Below are the surface energy, minimum direct gap and ionisation energy of 16 films with (001) faces, all calculated in VASP 6.6.1 at the PBEsol level.

| crystal | crystal structure | film | surface energy (J/m²) | minimum direct gap (eV) | ionisation energy (eV) |
|---|---|---|---|---|---|
| NaAsF6(001) | Fm-3m | 12.1 Å | 0.09 | 5.072 | 9.7 |
| SrWO4(001) | I4_1/a | 5.9 Å | 0.44 | 4.534 | 7.1 |
| MgSnO3(001) | C2/m | 6.0 Å | 0.90 | 2.287 | 6.9 |
| NbAlO4(001) | C2/m | 6.2 Å | 0.83 | 3.732 | 6.9 |
| AlGaO3(001) | C2/m | 16.7 Å | 1.32 | 1.924 | 6.7 |
| ZnS(001) | P4_2/mnm | 3.8 Å | 0.48 | 3.370 | 6.5 |
| Na3AsS4(001) | I-43m | 7.0 Å | 0.29 | 2.159 | 6.2 |
| CaI2(001) | Pnnm | 11.4 Å | 0.29 | 3.441 | 6.0 |
| SrHfO3(001) | Pnma | 11.5 Å | 1.37 | 3.794 | 5.8 |
| TiCu4S4(001) | I-42m | 10.5 Å | 0.33 | 1.301 | 5.6 |
| Sc3Ga2N5(001) | C2/m | 9.8 Å | 1.90 | 0.884 | 5.2 |
| Cu2S(001) | P4_32_12 | 7.8 Å | 0.62 | 1.329 | 4.7 |
| Mg2ZnO3(001) | Immm | 9.0 Å | 2.19 | 1.338 | 4.4 |
| HfTiO4(001) | P2_1 | 10.2 Å | 2.75 | 2.491 | 4.2 |
| BaO(001) | rock salt | 16.8 Å | 0.37 | 2.074 | 3.2 |
| SrCaSi(001) | Pnma | 9.0 Å | 0.69 | 0.275 | 2.5 |

The largest minimum direct gap belongs to NaAsF6(001) (5.072 eV), the smallest to SrCaSi(001) (0.275 eV). Broadly, ionisation energy and minimum direct gap rise together, so a higher ionisation energy usually means a larger minimum direct gap. The trend fails for MgSnO3(001) against SrHfO3(001). With the higher ionisation energy (6.9 eV against 5.8 eV), MgSnO3(001) has the smaller minimum direct gap (2.287 eV against 3.794 eV).